# Computed Fermi velocity, density of states near the Fermi level and density for a set of crystals that contain indium

This table collects the Fermi velocity, density of states near the Fermi level and density of 6 crystals that contain indium. The values come from TM calculations carried out in VASP.

| crystal | structure | mean Fermi velocity (×10⁵ m/s) | DOS within 0.2 eV of the Fermi level (states/eV per atom) | density (g/cm³) |
|---|---|---|---|---|
| V2In | I4/mmm | 3.367 | 0.7 | 7.62 |
| Hf2InC | R3m | 6.160 | 0.2 | 11.64 |
| InNiSb | half-Heusler | 7.193 | 0.4 | 8.38 |
| InNiBi | half-Heusler | 7.517 | 0.4 | 10.02 |
| InSb | R-3m | 9.760 | 0.6 | 7.24 |
| InNiSn | half-Heusler | 9.893 | 0.3 | 8.46 |

The density ranges from 7.24 g/cm³ for InSb to 11.64 g/cm³ for Hf2InC. A higher density of states near the Fermi level generally goes with a lower density. V2In and InSb depart from this. V2In has the higher density of states near the Fermi level (0.7 states/eV per atom against 0.6 states/eV per atom), yet its density is higher (7.62 g/cm³ against 7.24 g/cm³).